In the table I have put together the lattice parameter c, longitudinal speed of sound and elastic constant C12 of 14 crystals with the wurtzite structure. I calculated every value myself in UPET at the PET-OMat-S level.

\begin{tabular}{lrrr}
\hline
crystal & c (Å) & longitudinal speed of sound (km/s) & C12 (GPa) \\
\hline
MgTe & 7.488 & 3.66 & 28.3 \\
CdS & 6.832 & 4.08 & 44.1 \\
ZnSe & 6.648 & 4.25 & 42.4 \\
CdO & 5.810 & 4.41 & 82.5 \\
AlSb & 7.216 & 4.55 & 31.9 \\
GaAs & 6.683 & 4.63 & 38.3 \\
InN & 5.794 & 5.39 & 84.2 \\
ZnS & 6.305 & 5.47 & 54.4 \\
WN & 6.411 & 5.55 & 249.9 \\
AlAs & 6.635 & 5.80 & 45.3 \\
BSb & 6.133 & 5.91 & 45.4 \\
SiGe & 6.500 & 6.08 & 43.3 \\
MgS & 6.475 & 6.23 & 45.2 \\
BN & 4.222 & 15.79 & 143.6 \\
\hline
\end{tabular}

I found the highest elastic constant C12 for WN, at 249.9 GPa, while the lowest belongs to MgTe, at 28.3 GPa. The elastic constant C12 and the lattice parameter c mostly move in opposite directions: when the elastic constant C12 is higher, the lattice parameter c is usually smaller.

An example that breaks the pattern is WN compared with CdO. Its elastic constant C12 (249.9 GPa) is higher than that of CdO (82.5 GPa), and still its lattice parameter c (6.411 Å) is larger than the 5.810 Å of CdO. I split the table into the 3 crystals that contain nitrogen and the rest. The first group has a mean elastic constant C12 of 159.2 GPa, the second one of 45.6 GPa.